The table lists the minimum direct gap, surface energy and ionisation energy of 9 films that contain indium. All values were calculated with PBE+D3(BJ) in CP2K.

```
crystal               crystal structure    film  minimum direct gap (eV)  surface energy (J/m²)  ionisation energy (eV)
In2Si2O7(110)                      C2/m  15.4 Å                    2.285                  1.046                   7.384
AlInO3(100)                        C2/m  12.8 Å                    2.432                  0.676                   6.785
In2O3(0001)                        R-3c   7.4 Å                    1.501                  1.273                   6.724
InP(110)                    zinc blende  12.6 Å                    1.055                  0.812                   5.290
InN(11-20)                     wurtzite   5.4 Å                    0.382                  1.581                   5.264
AlGa2In3As3P3(10-10)               P31m   6.2 Å                    1.263                  0.663                   5.246
In5SbAs2P2(100)                    Imm2   4.4 Å                    1.544                  0.559                   5.069
InAs(110)                   zinc blende  10.8 Å                    0.600                  0.655                   4.832
AlGaInSb3(11-20)                   P3m1   4.4 Å                    1.277                  0.527                   4.830
```

As a rule, a higher ionisation energy goes with a higher surface energy in this table. An exception is AlInO3(100). Its ionisation energy of 6.785 eV is higher than the 5.264 eV of InN(11-20). Its surface energy of 0.676 J/m² is lower than the 1.581 J/m² of InN(11-20).